This table covers 11 crystals of space group P4/mmm that contain carbon. The columns give elastic constant C33, shear modulus, elastic constant C44 and mean nearest-neighbour distance, calculated with PET-OMAD-S in UPET 0.3.1.

| crystal | C33 (GPa) | shear modulus (GPa) | C44 (GPa) | mean nearest-neighbour distance (Å) |
|---|---|---|---|---|
| Sr6TeCN2 | 119.0 | 36 | 25.8 | 2.70 |
| Y6AlPbC2 | 181.2 | 68 | 62.7 | 2.62 |
| Y6SiPbC2 | 190.1 | 65 | 55.5 | 2.59 |
| ZrSiCN | 281.7 | 138 | 80.4 | 2.17 |
| Ti6AlInC2 | 294.2 | 86 | 72.0 | 2.25 |
| HfTiC2 | 532.5 | 160 | 131.4 | 2.23 |
| NbVC2 | 571.0 | 156 | 121.3 | 2.15 |
| Ti4CN3 | 571.5 | 175 | 145.2 | 2.09 |
| TiMoC2 | 585.6 | 152 | 118.7 | 2.15 |
| ZrTaC2 | 604.1 | 162 | 125.8 | 2.26 |
| HfWC2 | 637.5 | 150 | 113.0 | 2.22 |

HfWC2 has the highest elastic constant C33 in the table, 637.5 GPa. The lowest elastic constant C33 belongs to Sr6TeCN2, with 119.0 GPa. Where the shear modulus is higher, the elastic constant C33 is mostly higher too. HfTiC2 and HfWC2 break the trend. The shear modulus is higher for HfTiC2 (160 GPa) than for HfWC2 (150 GPa). The elastic constant C33 is lower for HfTiC2 (532.5 GPa) than for HfWC2 (637.5 GPa).